Mean nearest-neighbour distance and work function for films that contain magnesium

Below are the mean nearest-neighbour distance and work function of 12 films that contain magnesium, as calculated using r2SCAN in the unnamed plane-wave code.

```
crystal            crystal structure                     film  mean nearest-neighbour distance (Å)  work function (eV)
MgAl2Cu(001)                    Cmcm                    7.0 Å                               2.4714                4.03
MgGa2SiN4(100)                 I-42m                    4.5 Å                               1.8053                5.80
CaMg2(10-10)                P6_3/mmc                   10.8 Å                               3.2279                3.13
BaMg2Ge2(100)                 I4/mmm                    9.2 Å                               2.8035                3.04
MgZnO2(100)                     Cmmm                   15.7 Å                               1.9201                6.02
MgPb(11-20)                     R-3m                    8.9 Å                               3.0539                3.75
MgNb2S4(100)                    Pnnm                   14.3 Å                               2.4655                4.67
Mg3Sn(0001)                 P6_3/mmc                    7.7 Å                               3.1328                3.65
Mg2PtSn(0001)               P6_3/mmc                    8.4 Å                               2.7172                2.60
Mg2Al21Ag5(11-20)                  –  10 Å, Mg at the surface                               2.7456                3.77
Mg2Pt(101)                    I4/mcm                   14.7 Å                               2.6556                3.85
MgAl5(010)                      C2/m                    5.8 Å                               2.7978                4.11
```

The data suggest that the mean nearest-neighbour distance is generally smaller for crystals with a larger work function. Compare MgPb(11-20) with Mg2PtSn(0001): work function 3.75 eV against 2.60 eV, mean nearest-neighbour distance 3.0539 Å against 2.7172 Å. Here the larger work function comes with a larger mean nearest-neighbour distance, contrary to the tendency.